This page collects the distance to the site's neighbours and change in volume per atom of 15 point defects in crystals that contain germanium, as calculated with SevenNet-l3i5 in SevenNet.

| crystal | crystal structure | defect | mean distance to neighbours (Å) | change in volume (%) |
|---|---|---|---|---|
| Hf2Ge | I4/mcm | Zr-doped, cell of 24 atoms | 3.225 | 0.24 |
| Si4Ge3Sn | Pm | 16.7% Bi | 2.714 | 4.70 |
| SiGe5N8 | Pm | Sb-doped, cell of 28 atoms | 2.018 | 2.67 |
| SiGeSnN4 | Pm | Al-doped, cell of 28 atoms | 1.897 | 2.42 |
| HfGeO4 | P6_3mc | Bi-doped, cell of 36 atoms | 2.148 | 4.19 |
| Ge3N4 | P6_3/m | Si-doped, cell of 28 atoms | 1.763 | -1.45 |
| Si5Ge3SnC3 | P3m1 | 6.67% Al | 1.983 | -0.35 |
| Y4Ge3 | I-43d | 8.33% As | 3.089 | -0.23 |
| SiGe | Imm2 | Bi-doped, −1.2% biaxial strain in the (110) plane, cell of 32 atoms | 2.660 | 1.41 |
| Si6Ge5C | P3m1 | Al-doped, cell of 36 atoms | 2.471 | 0.79 |
| Ge | P6_3/mmc | 3.12% Ga | 2.478 | -0.11 |
| PtGe | Pnma | Ga-doped, cell of 32 atoms | 2.630 | -0.12 |
| Fe3Ge | P6_3/mmc | Mn-doped, cell of 24 atoms | 2.563 | -0.03 |
| Si2GeO6 | C2 | 12.5% Al | 1.752 | 1.86 |
| TaW3Si7Ge | Cm | 16.7% Ti | 2.660 | 0.33 |

The table shows no clear relationship between the change in volume per atom and the distance to the site's neighbours. Averaged over the 3 entries that contain nitrogen, the distance to the site's neighbours comes to 1.893 Å, against 2.531 Å for the remaining crystals.